For 12 films that contain aluminium, the band gap, electron affinity and ionisation energy were calculated with PBE. The program used was GPAW 26.7.0. The table below shows the results. All structures had first been relaxed with PBEsol. The properties were then calculated with another method.

```
crystal             crystal structure                     film  band gap (eV)  electron affinity (eV)  ionisation energy (eV)
Al2GaN3(010)                        –  14 Å, Al at the surface           2.34                    3.26                    5.60
CaAlCuSb2(11-20)                 P3m1                    8.8 Å           0.48                    3.29                    3.77
AlP(10-10)                   wurtzite                   16.7 Å           1.81                    3.89                    5.69
ScAlTeC(11-20)                    R3m                   15.2 Å           0.50                    4.02                    4.52
AlInAsP(010)                       Pm                   10.2 Å           0.89                    4.25                    5.14
AlIn5As6(010)                      Cm                   19.1 Å           0.59                    4.30                    4.89
Al4Ga2Sb3P3(11-20)                  –    9 Å, P at the surface           0.67                    4.36                    5.03
AlIn2Sb3(11-20)                  P3m1                    6.8 Å           0.16                    4.40                    4.56
AlCuSe2(110)                    I-42d                    5.9 Å           0.72                    4.52                    5.23
AlGaO3(11-20)                     R3c                    4.9 Å           2.01                    4.81                    6.82
Al2GaP3(010)                     Imm2                    5.8 Å           0.54                    4.91                    5.46
AlGa2AsP2(010)                     Cm                    5.9 Å           0.35                    5.02                    5.37
```

Among these crystals, the band gap ranges from 0.16 eV for AlIn2Sb3(11-20) to 2.34 eV for Al2GaN3(010). The table shows a tendency for the ionisation energy to increase with the band gap. Some crystals do not fit this tendency. AlIn5As6(010) and AlGa2AsP2(010) do not follow this tendency. AlIn5As6(010) has the larger band gap (0.59 eV against 0.35 eV), but its ionisation energy is lower (4.89 eV against 5.37 eV).